For 17 films that contain zirconium we compute the mean nearest-neighbour distance and work function with PBEsol in GPAW. The table gives the values.

```
crystal           crystal structure                     film  mean nearest-neighbour distance (Å)  work function (eV)
Zr2Al3B10(11-20)                  –   8 Å, Zr at the surface                               1.9101               3.868
ZrHf2WC4(010)                  C2/m                    6.4 Å                               2.1079               3.699
ZrPtSi2(010)                 Pmn2_1                   11.5 Å                               2.5097               3.669
Sc2ZrN3(110)                      –  10 Å, Zr at the surface                               2.1513               2.929
ZrRuP(010)                     Pnma                    7.7 Å                               2.4637               4.177
Zr5Ti3Nb2(100)                    –   8 Å, Nb at the surface                               2.8111               3.529
ZrSiC2(11-20)                  P3m1                    4.9 Å                               1.9456               3.533
ZrGeSb(101)                  P4/nmm                    3.5 Å                               2.7244               4.195
ZrB12(001)                    Fm-3m                    3.7 Å                               1.7465               5.902
ZrTi(100)                         –   8 Å, Ti at the surface                               2.8419               3.241
ZrCo2Si2(100)                I4/mmm                    5.6 Å                               2.3217               4.574
Zr5Al6Ga9(100)                    –  10 Å, Al at the surface                               2.7317               4.318
ZrTiC2(11-20)                  R-3m                    6.4 Å                               2.0596               3.355
ZrGe(100)                      Pnma                    3.5 Å                               2.6479               3.253
Zr2Ir(101)                   I4/mcm                    4.3 Å                               2.5684               3.680
ZrHfRu2(110)                      –   9 Å, Zr at the surface                               2.7123               4.347
ZrTiSi2(100)                      –   7 Å, Zr at the surface                               2.6592               3.604
```

The work function does not follow the mean nearest-neighbour distance in any clear way across these crystals.